Computed Drude plasma energy, volume per atom and product of resistivity and mean free path for selected crystals that contain tungsten

Using GPAW with PBEsol, the Drude plasma energy, volume per atom and product of resistivity and mean free path were calculated for each of 7 crystals that contain tungsten, and the table records the results.

| crystal | Drude plasma energy (eV) | volume per atom (Å³) | resistivity × mean free path (×10⁻¹⁶ Ω m²) |
|---|---|---|---|
| TaWMo (P3m1) | 7.3 | 16.119 | 8.40 |
| VW2 (I4/mmm) | 7.0 | 14.730 | 8.56 |
| NbW4 (R-3m) | 7.2 | 15.978 | 8.92 |
| TaWC2 (Imm2) | 4.5 | 10.784 | 9.90 |
| TiW4 (R-3m) | 5.6 | 15.567 | 11.38 |
| TaWSi2Ge2 (Amm2) | 4.4 | 14.650 | 17.29 |
| TaWCN (Pmm2) | 1.9 | 10.489 | 59.17 |

Of all entries, TaWMo had the largest volume per atom (16.119 Å³) and TaWCN the smallest volume per atom (10.489 Å³). As a rule, though not without exceptions, the crystals with the higher Drude plasma energy were also those with the larger volume per atom. For VW2 compared with TiW4, the tendency was reversed. The Drude plasma energy was 7.0 eV against 5.6 eV, while the volume per atom was 14.730 Å³ against 15.567 Å³, so VW2 had the higher Drude plasma energy and still the smaller volume per atom. We split the table into the 4 crystals that contain tantalum and the others. The mean volume per atom was 13.011 Å³ for the first group and 15.425 Å³ for the second.